Volume per atom and band gap of crystals of space group P-4

For 12 crystals of space group P-4, the volume per atom and band gap were calculated with PBEsol using GPAW, and the results are given below.

```
crystal,volume per atom (Å³),band gap (eV)
Ti3SnSe8,27.416,0.856
Ti3SnTe8,27.259,0.000
Si3SnSe8,26.794,1.589
Ti3SnS8,24.712,1.324
Ti3SnO8,24.070,3.642
Na6AsPSe8,23.975,0.587
AlGa8InAs10,23.480,0.440
GaAgSeS,22.771,0.552
ZnHgSiSe2S2,22.757,1.109
InCuSeS,22.405,0.000
Na3LiGa4S8,22.299,2.642
Na6AsPS8,21.133,1.560
```

The largest volume per atom in the table is found for Ti3SnSe8 (27.416 Å³), the smallest for Na6AsPS8 (21.133 Å³). From these values, no systematic dependence of the volume per atom on the band gap can be identified. A similar band gap does not imply a similar volume per atom, as seen for Si3SnSe8 (1.589 eV, 26.794 Å³) and Na6AsPS8 (1.560 eV, 21.133 Å³).